Computed maximum zone-centre phonon frequency without LO shift and formation energy of crystals of four elements

Below are 12 crystals of four elements with their maximum zone-centre phonon frequency without LO shift and formation energy. The values were calculated with MACE-MPA-0, using MACE.

```
crystal,structure,"max. phonon at Γ, no LO shift (cm⁻¹)",formation energy (eV/atom)
Pb4TeSeS2,I-4m2,185.0,-0.4874
LaYSc2O6,Fm-3m,830.5,-3.3515
EuZnCdP2,P3m1,267.1,-0.6566
PtIrRu2Si4,Pm,403.4,-0.6796
TiNbVN3,Imm2,537.4,-1.2464
Y2HfNbO7,Cm,766.6,-3.3288
Sr3ZrSn2O9,Cmmm,756.2,-2.6818
ZnCuSO,Pmmm,730.6,-0.3497
KLuHf2O6,Pmm2,745.7,-3.3571
Ca2TaBiO6,Fm-3m,820.5,-2.4210
Sc2AlGa3N6,P31m,675.6,-1.0368
LuCo2SiGe,I4mm,357.4,-0.6942
```

There is a tendency for the formation energy to be lower in crystals whose maximum zone-centre phonon frequency without LO shift is higher. Not every pair follows the tendency. ZnCuSO has a higher maximum zone-centre phonon frequency without LO shift than LuCo2SiGe (730.6 cm⁻¹ against 357.4 cm⁻¹), yet its formation energy of -0.3497 eV/atom is higher than the -0.6942 eV/atom of LuCo2SiGe. Of the crystals in the table, ZnCuSO has the highest formation energy, -0.3497 eV/atom, and KLuHf2O6 the lowest formation energy, -3.3571 eV/atom.